## Crystals that contain antimony and their calculated volume per atom, formation energy and density

Calculations with PBE in SIESTA 5.4.2 give the volume per atom, formation energy and density for the 8 crystals that contain antimony in the table below. The mean atomic mass is fixed by the composition, so it is given here without any calculation. Keep in mind that PBE usually overestimates volumes slightly. The densities are therefore slightly too low.

| crystal | structure | volume per atom (Å³) | formation energy (eV/atom) | mean atomic mass (u) | density (g/cm³) |
|---|---|---|---|---|---|
| GaIn2Sb2As | P3m1 | 32.51 | -0.171 | 102.97 | 5.3 |
| TaPb2SbO6 | P4/mmm | 15.04 | -1.600 | 81.31 | 9.0 |
| Mg4CuBi2Sb3 | Pm | 30.37 | -0.021 | 94.40 | 5.2 |
| Ni2SbAs | P-6m2 | 16.31 | -0.166 | 78.52 | 8.0 |
| K3SbSe4 | R3c | 33.30 | -0.935 | 69.37 | 3.5 |
| Sr2InSbN4 | C2/m | 15.22 | -0.348 | 58.48 | 6.4 |
| Al3In3Bi2SbAs3 | Cm | 31.10 | -0.112 | 99.16 | 5.3 |
| Ga4Sb3As | P3m1 | 28.96 | -0.181 | 89.89 | 5.2 |

In most of the table, the volume per atom falls as the density rises, so that a higher density tends to come with a smaller volume per atom. One exception: GaIn2Sb2As has a higher density than Mg4CuBi2Sb3 (5.3 g/cm³ against 5.2 g/cm³), while its volume per atom is larger (32.51 Å³ against 30.37 Å³). A further exception is found for Al3In3Bi2SbAs3 and Ga4Sb3As. The density of Al3In3Bi2SbAs3 is higher (5.3 g/cm³ against 5.2 g/cm³), but its volume per atom of 31.10 Å³ is larger than the 28.96 Å³ of Ga4Sb3As. Density follows from two numbers: the mean atomic mass and the volume per atom. Their ratio, in u per Å³, times 1.6605 is the density in g/cm³.